### Data on Poisson's ratio, volume per atom and transverse speed of sound for crystals of space group P4/mmm that contain iodine

The table lists Poisson's ratio, volume per atom and transverse speed of sound for 8 crystals of space group P4/mmm that contain iodine, calculated with PBEsol in VASP.

```
crystal	Poisson's ratio	volume per atom (Å³)	transverse speed of sound (km/s)
InTlI2	0.321	34.9	1.2
CsSnI2Cl	0.305	42.2	1.5
CsSnI2Br	0.305	44.0	1.4
K2PtI4	0.273	41.0	1.1
K2HI	0.263	37.0	1.7
Na2HI	0.253	27.0	2.0
Li2IBr	0.233	23.0	2.0
Li2HI	0.221	20.0	2.3
```

Across the table, the volume per atom ranges from 20.0 Å³ for Li2HI to 44.0 Å³ for CsSnI2Br. The table shows a tendency for the Poisson's ratio to be higher in crystals whose volume per atom is larger. An exception is K2PtI4: its volume per atom is larger than that of InTlI2 (41.0 Å³ against 34.9 Å³), but its Poisson's ratio is lower (0.273 against 0.321). Averaged over the 3 crystals that contain hydrogen, the volume per atom is 28.0 Å³. Over the others it is 37.0 Å³. Going down the group, the volume per atom grows steadily: Li2HI 20.0 Å³, Na2HI 27.0 Å³, K2HI 37.0 Å³.